**Table of mean nearest-neighbour distance, density of states near the Fermi level and surface energy for films that contain cobalt**

In this exercise we look at 9 films that contain cobalt. Their mean nearest-neighbour distance, density of states near the Fermi level and surface energy were calculated with LDA, using VASP 6.6.1, and are listed in the table.

```
crystal         crystal structure    film  mean nearest-neighbour distance (Å)  DOS within 0.2 eV of the Fermi level (states/eV per atom)  surface energy (J/m²)
CoNiSi2(010)               Pmn2_1  15.4 Å                                 2.24                                                      0.553                    3.1
Fe2CoNiB2(110)               Fmm2   3.5 Å                                 1.95                                                      0.971                    3.1
Co3NiSi2(010)              P2_1/m   5.5 Å                                 2.28                                                      1.242                    2.8
TiVCo2Si2(010)             P2_1/m   3.6 Å                                 2.27                                                      1.047                    2.8
FeCoRuSi(110)               F-43m   8.0 Å                                 2.39                                                      0.892                    2.5
AlCoW(0001)                P3_112   4.3 Å                                 2.43                                                      0.706                    2.1
Co2NiSi6(001)                Immm  11.2 Å                                 2.28                                                      0.444                    2.0
CoCuAg(110)                  I4mm   9.2 Å                                 2.44                                                      1.104                    1.8
Al5Co2(001)                  C2/m   5.9 Å                                 2.40                                                      0.619                    1.7
```

- Grouping the crystals helps here: the 4 that contain nickel have a mean surface energy of 2.8 J/m², the rest a mean of 2.2 J/m².
- A higher surface energy mostly goes with a smaller mean nearest-neighbour distance in this table.
- FeCoRuSi(110) goes against this tendency. Its surface energy is higher than that of Co2NiSi6(001) (2.5 J/m² against 2.0 J/m²), yet its mean nearest-neighbour distance, 2.39 Å, is larger than the 2.28 Å of Co2NiSi6(001).